Formation energy and volume per atom for crystals of space group P4/mmm that contain molybdenum

For 16 crystals of space group P4/mmm that contain molybdenum we calculated the formation energy and volume per atom with PBE in VASP. The values are set out in the following table.

```json
[
  {"crystal": "HfMo3N4", "formation energy (eV/atom)": -0.49, "volume per atom (Å³)": 10.62},
  {"crystal": "TaMoC2", "formation energy (eV/atom)": -0.26, "volume per atom (Å³)": 10.84},
  {"crystal": "Nb3Co12Mo", "formation energy (eV/atom)": -0.14, "volume per atom (Å³)": 11.84},
  {"crystal": "TiAu2MoO6", "formation energy (eV/atom)": -1.29, "volume per atom (Å³)": 12.13},
  {"crystal": "FeNi2Mo", "formation energy (eV/atom)": -0.02, "volume per atom (Å³)": 12.31},
  {"crystal": "Cr2MoO9", "formation energy (eV/atom)": -1.43, "volume per atom (Å³)": 12.61},
  {"crystal": "CrMoO6", "formation energy (eV/atom)": -1.54, "volume per atom (Å³)": 12.91},
  {"crystal": "AlCu2Mo", "formation energy (eV/atom)": 0.00, "volume per atom (Å³)": 13.45},
  {"crystal": "WMoSi4", "formation energy (eV/atom)": -0.42, "volume per atom (Å³)": 13.60},
  {"crystal": "Re3MoO12", "formation energy (eV/atom)": -1.69, "volume per atom (Å³)": 13.68},
  {"crystal": "Re2MoO9", "formation energy (eV/atom)": -1.71, "volume per atom (Å³)": 13.73},
  {"crystal": "W2MoO9", "formation energy (eV/atom)": -2.05, "volume per atom (Å³)": 14.04},
  {"crystal": "TiRu2Mo", "formation energy (eV/atom)": -0.27, "volume per atom (Å³)": 14.72},
  {"crystal": "RuMo", "formation energy (eV/atom)": 0.06, "volume per atom (Å³)": 14.82},
  {"crystal": "NbMo3", "formation energy (eV/atom)": -0.08, "volume per atom (Å³)": 16.31},
  {"crystal": "WMoS6", "formation energy (eV/atom)": 0.00, "volume per atom (Å³)": 25.66}
]
```

WMoS6 shows the largest volume per atom in the table, at 25.66 Å³, whilst HfMo3N4 shows the smallest, at 10.62 Å³. Comparing formation energy with volume per atom across the table shows no obvious pattern. The 3 crystals that contain tungsten have a mean volume per atom of 17.77 Å³, against 13.07 Å³ for the remainder.